The entries in the table are the density and formation energy of 18 crystals of four elements, computed with SevenNet-0 in SevenNet 0.13.0.

| crystal | density (g/cm³) | formation energy (eV/atom) |
|---|---|---|
| Sc2Al2SiC2 (R3m) | 2.89 | -0.0520 |
| Ga3SbAsP (Cm) | 4.97 | -0.2811 |
| SrCaCu2Bi4 (P4mm) | 8.20 | -0.3750 |
| ZrTaAlC3 (C2/m) | 8.05 | -0.4400 |
| EuFe2AsP (I4mm) | 7.57 | -0.8035 |
| Bi4AsIO4 (C2/m) | 8.90 | -0.8705 |
| Y2MoGeS8 (I-4m2) | 3.30 | -0.9459 |
| HfTaNbN3 (Imm2) | 12.11 | -1.2445 |
| LaCN2Cl (P2_1/m) | 4.38 | -1.3417 |
| SiSn2CO8 (P3m1) | 2.70 | -1.5045 |
| AlInCu2O4 (R-3m) | 5.68 | -1.5416 |
| ScGaCu2O4 (P-3m1) | 5.18 | -1.8600 |
| Sr2RuSnO6 (I4/m) | 6.14 | -1.9812 |
| Sc2AlCu3O6 (C2/m) | 4.62 | -2.2899 |
| Zr2HfPb3O9 (Cmmm) | 8.44 | -2.4682 |
| Ba2ZrPbO6 (P4/mmm) | 6.99 | -2.4983 |
| LuScSi2O7 (C2) | 4.79 | -3.2625 |
| La2YAl3O9 (P-3m1) | 6.06 | -3.2992 |

Of the crystals listed, HfTaNbN3 has the highest density, 12.11 g/cm³, and SiSn2CO8 the lowest, 2.70 g/cm³. No clear trend links the formation energy to the density among the entries listed. Averaged over the 3 crystals that contain silicon, the density is 3.46 g/cm³. For the remaining crystals the mean is 6.71 g/cm³.